### Calculated lattice parameter a and lattice thermal conductivity at 300 K for crystals of space group Pm-3m

I calculated the lattice parameter a and lattice thermal conductivity at 300 K of 7 crystals of space group Pm-3m with PET-OMAD-S, using UPET 0.3.1, and collected the results in the following table.

| crystal | a (Å) | lattice thermal conductivity at 300 K (W/(m K)) |
|---|---|---|
| Sr3SbN | 5.13 | 2 |
| CaCd3F8 | 5.40 | 3 |
| Ca3BiN | 4.84 | 4 |
| Ca3CdF8 | 5.41 | 4 |
| Ca3SbN | 4.80 | 6 |
| CaMg3O4 | 4.40 | 13 |
| Mg3NF3 | 4.22 | 19 |

The highest lattice thermal conductivity at 300 K in the table was found for Mg3NF3, at 19 W/(m K), while the lowest lattice thermal conductivity at 300 K was that of Sr3SbN, at 2 W/(m K). When the crystals were compared, those with a higher lattice thermal conductivity at 300 K mostly had a smaller lattice parameter a. This did not hold for Ca3CdF8 and Sr3SbN. The lattice thermal conductivity at 300 K of Ca3CdF8 was higher, 4 W/(m K) against 2 W/(m K), yet its lattice parameter a was larger, 5.41 Å against 5.13 Å.